We calculated the volume per atom and density of 8 crystals of space group I-42m with PBEsol, using VASP. The results are summarized in the table. Mean atomic masses are derived from the formulas and are not outputs of the calculations.

| crystal | volume per atom (Å³) | density (g/cm³) | mean atomic mass (u) |
|---|---|---|---|
| Al4AsPN2 | 15.17 | 3.310 | 30.23 |
| MnCu2SnS4 | 19.61 | 4.542 | 53.62 |
| MgAg2GeSe4 | 25.31 | 5.155 | 78.57 |
| Ga4As2PN | 18.66 | 5.269 | 59.21 |
| Ga4AsPN2 | 15.87 | 5.398 | 51.60 |
| In4AsPN2 | 20.57 | 5.986 | 74.15 |
| Zn2AgBO4 | 10.37 | 6.273 | 39.18 |
| Zr2HfVO8 | 10.80 | 6.915 | 44.99 |

In most cases, a crystal whose mean atomic mass is higher also has a larger volume per atom. Compare Ga4As2PN with MnCu2SnS4: the mean atomic mass is 59.21 u for Ga4As2PN and 53.62 u for MnCu2SnS4, so Ga4As2PN has the higher mean atomic mass. Its volume per atom, however, is smaller, 18.66 Å³ against 19.61 Å³. In the series Al4AsPN2 15.17 Å³, Ga4AsPN2 15.87 Å³, In4AsPN2 20.57 Å³, only one element changes, moving down its group, and the volume per atom rises at each step.